Films that contain gallium: mean nearest-neighbour distance and surface energy from calculation

For 15 films that contain gallium, the mean nearest-neighbour distance and surface energy were computed with PET-OMAD-S+D3(BJ) in UPET, and the results appear in the table.

```
crystal	crystal structure	film	mean nearest-neighbour distance (Å)	surface energy (J/m²)
AlGa4Sb5(11-20)	R3m	6.5 Å	2.62	0.80
GaAlSb2(11-20)	R3m	13.0 Å	2.62	0.82
Ga5SbAs4(010)	Cm	6.1 Å	2.45	0.89
GaIn2AsP2(100)	Imm2	8.2 Å	2.45	0.91
AlGa2As3(010)	Imm2	12.1 Å	2.42	0.92
GaAs(110)	zinc blende	8.0 Å	2.42	0.93
Ga5As4P(11-20)	R3m	6.0 Å	2.40	0.99
GaAlAs2(11-20)	R3m	6.0 Å	2.43	1.01
Al2Ga3P5(11-20)	R3m	3.9 Å	2.29	1.04
Ga3In2P5(11-20)	R3m	5.9 Å	2.38	1.06
Ga5AsP4(11-20)	R3m	5.8 Å	2.33	1.14
AlGaO3(0001)	R-3	17.7 Å	1.86	1.55
GaBPN(11-20)	R3m	6.4 Å	1.70	1.84
AlGaInN3(11-20)	P3m1	6.5 Å	1.89	2.00
GaN(110)	zinc blende	6.4 Å	1.88	2.28
```

The surface energy and the mean nearest-neighbour distance tended to move in opposite directions in this table. A counterexample came from AlGaInN3(11-20) and AlGaO3(0001): with 2.00 J/m² the surface energy of AlGaInN3(11-20) was higher than the 1.55 J/m² of AlGaO3(0001), but its mean nearest-neighbour distance of 1.89 Å was larger than 1.86 Å.

For the 3 crystals that contain nitrogen, the average surface energy was 2.04 J/m². The remaining crystals averaged 1.01 J/m². No crystal in the table exceeded the surface energy of GaN(110), which came to 2.28 J/m², and none fell below the 0.80 J/m² of AlGa4Sb5(11-20).